# Crystals of space group Cmcm that contain antimony: longitudinal speed of sound, shear modulus, Debye temperature and mean nearest-neighbour distance

Here we look at 6 crystals of space group Cmcm that contain antimony. For each one, PBEsol calculations in VASP 6.6.1 gave the longitudinal speed of sound, shear modulus, Debye temperature and mean nearest-neighbour distance shown in the table.

| crystal | longitudinal speed of sound (km/s) | shear modulus (GPa) | elastic Debye temperature (K) | mean nearest-neighbour distance (Å) |
|---|---|---|---|---|
| K2AuSb | 2.471 | 8.8 | 137 | 3.09 |
| InSb | 3.227 | 21.6 | 191 | 2.99 |
| Al3Sb2As | 4.419 | 22.3 | 251 | 2.70 |
| Al3SbAs2 | 4.929 | 30.7 | 308 | 2.62 |
| SnSbClO2 | 4.128 | 28.9 | 285 | 2.38 |
| TaSbO5 | 6.849 | 77.3 | 477 | 1.90 |

The Debye temperature ranges from 137 K for K2AuSb up to 477 K for TaSbO5. The order by shear modulus and the order by Debye temperature are identical, with no exception.